# Computed surface energy and work function of films with (010) faces

Below are 10 films with (010) faces with their surface energy and work function. Each value was calculated in Quantum ESPRESSO with PBE.

| crystal | crystal structure | film | surface energy (J/m²) | work function (eV) |
|---|---|---|---|---|
| BaSrBi(010) | Imm2 | 10.6 Å | 0.4 | 2.322 |
| Zr2TiNbN4(010) | C2/m | 4.7 Å | 2.5 | 3.250 |
| AlCo(010) | C2/m | 7.7 Å | 2.0 | 4.678 |
| Sc5InN6(010) | C2/m | 4.8 Å | 3.0 | 3.459 |
| ZrHfNbN3(010) | Imm2 | 6.7 Å | 1.4 | 2.375 |
| CoIrSi2(010) | Pmc2_1 | 6.2 Å | 2.7 | 4.753 |
| Y2Cl3(010) | C2/m | 5.8 Å | 0.6 | 2.968 |
| Ba2Sn(010) | Pnma | 5.7 Å | 0.3 | 1.967 |
| ZrHfN2(010) | C2/m | 6.5 Å | 2.7 | 3.305 |
| TiIrSi2(010) | Pmc2_1 | 4.7 Å | 1.4 | 4.787 |

Sc5InN6(010) has the highest surface energy in the table, 3.0 J/m². Ba2Sn(010) has the lowest surface energy, 0.3 J/m². In most cases, the work function is larger where the surface energy is higher. This is a tendency, not a rule. The trend does not hold for ZrHfN2(010) and TiIrSi2(010). Surface energy: 2.7 J/m² for ZrHfN2(010), 1.4 J/m² for TiIrSi2(010). Work function: 3.305 eV for ZrHfN2(010), 4.787 eV for TiIrSi2(010). So ZrHfN2(010) has the higher surface energy, but its work function is smaller. Mean surface energy: 2.4 J/m² for the 4 crystals that contain nitrogen, 1.2 J/m² for the others.